Longitudinal speed of sound and bulk modulus in crystals of space group Amm2

This table covers 14 crystals of space group Amm2. It gives their longitudinal speed of sound and bulk modulus, calculated with SevenNet-0. The program was SevenNet 0.13.0.

```json
[
  {"crystal": "Ta2NbC3", "longitudinal speed of sound (km/s)": 5.945, "bulk modulus (GPa)": 264.84},
  {"crystal": "TiTaNbN3", "longitudinal speed of sound (km/s)": 7.349, "bulk modulus (GPa)": 312.46},
  {"crystal": "Ga4As3P", "longitudinal speed of sound (km/s)": 4.587, "bulk modulus (GPa)": 63.73},
  {"crystal": "VMnAlB2", "longitudinal speed of sound (km/s)": 7.395, "bulk modulus (GPa)": 212.78},
  {"crystal": "Sr2NbBiO6", "longitudinal speed of sound (km/s)": 3.674, "bulk modulus (GPa)": 38.75},
  {"crystal": "Rb2CuAuO4", "longitudinal speed of sound (km/s)": 3.087, "bulk modulus (GPa)": 29.51},
  {"crystal": "MgZnSn4O10", "longitudinal speed of sound (km/s)": 5.974, "bulk modulus (GPa)": 133.00},
  {"crystal": "Sr2Pd4BiAsP2", "longitudinal speed of sound (km/s)": 3.648, "bulk modulus (GPa)": 77.98},
  {"crystal": "SrCaTa2O6", "longitudinal speed of sound (km/s)": 5.071, "bulk modulus (GPa)": 128.51},
  {"crystal": "KZr2AlO6", "longitudinal speed of sound (km/s)": 5.537, "bulk modulus (GPa)": 60.66},
  {"crystal": "CdSnP2", "longitudinal speed of sound (km/s)": 3.796, "bulk modulus (GPa)": 49.07},
  {"crystal": "BaSrHfTiO6", "longitudinal speed of sound (km/s)": 5.871, "bulk modulus (GPa)": 127.06},
  {"crystal": "TiTaNbCo9", "longitudinal speed of sound (km/s)": 5.338, "bulk modulus (GPa)": 203.12},
  {"crystal": "Ba2ScTaO6", "longitudinal speed of sound (km/s)": 5.513, "bulk modulus (GPa)": 114.87}
]
```

As a rule, the bulk modulus is higher where the longitudinal speed of sound is higher. The rule is not strict. Compare KZr2AlO6 and SrCaTa2O6. The longitudinal speed of sound of KZr2AlO6 is higher: 5.537 km/s against 5.071 km/s. But its bulk modulus is lower: 60.66 GPa against 128.51 GPa. The tendency also fails for BaSrHfTiO6 compared with TiTaNbCo9. BaSrHfTiO6 has the higher longitudinal speed of sound (5.871 km/s against 5.338 km/s). Its bulk modulus is nevertheless lower (127.06 GPa against 203.12 GPa).